Net spin moments per atom of crystals of space group R-3m: calculated values

Using GPAW and PBE, we determined the net spin moments per atom of 8 crystals of space group R-3m. The table summarizes these results. Structural relaxation had been performed beforehand with PBEsol. Unlike the other columns, the mean atomic mass was derived from the formula rather than calculated.

```
crystal   net moment per atom (μB)  mean atomic mass (u)
CoPt                         1.054                127.01
Fe6AgSn4                     1.127                 83.43
GaCo                         0.367                 64.33
CoRh                         1.035                 80.92
Fe6AuSn4                     1.150                 91.53
LiNiO2                       0.250                 24.41
CoRu                         0.469                 80.00
Fe6CuSn4                     1.131                 79.41
```

The extremes of the net spin moment per atom were 1.150 μB for Fe6AuSn4 and 0.250 μB for LiNiO2. Across the table, the mean atomic mass and the net spin moment per atom mostly increased together. One deviation concerned CoPt and Fe6CuSn4. Although CoPt had the higher mean atomic mass, with 127.01 u against 79.41 u, its net spin moment per atom (1.054 μB) was smaller than that of Fe6CuSn4 (1.131 μB). The mean net spin moment per atom was 1.136 μB among the 3 crystals that contain iron and 0.635 μB among the others.